### Table of Fermi velocity, density of states near the Fermi level and lattice parameter a for crystals of space group R-3m

For 6 crystals of space group R-3m, the Fermi velocity, density of states near the Fermi level and lattice parameter a given here were calculated with MS0, using VASP 6.6.1.

```
crystal  mean Fermi velocity (×10⁵ m/s)  DOS within 0.2 eV of the Fermi level (states/eV per atom)  a (Å)
LuZrN2                            8.463                                                        0.2  3.276
YZrN2                             8.434                                                        0.2  3.324
LaZrN2                            7.550                                                        0.3  3.380
GaIr                              6.821                                                        0.6  2.819
Lu2C                              2.034                                                        0.6  3.498
Y2C                               1.990                                                        0.7  3.631
```

Of all entries, GaIr has the smallest lattice parameter a at 2.819 Å, and Y2C the largest at 3.631 Å. Where the lattice parameter a is larger, the Fermi velocity is mostly lower. Not every pair follows the pattern. For YZrN2 and GaIr, the lattice parameters a are 3.324 Å and 2.819 Å, so YZrN2 has the larger lattice parameter a, yet the Fermi velocities are 8.434 ×10⁵ m/s and 6.821 ×10⁵ m/s, and the Fermi velocity of YZrN2 is the higher one.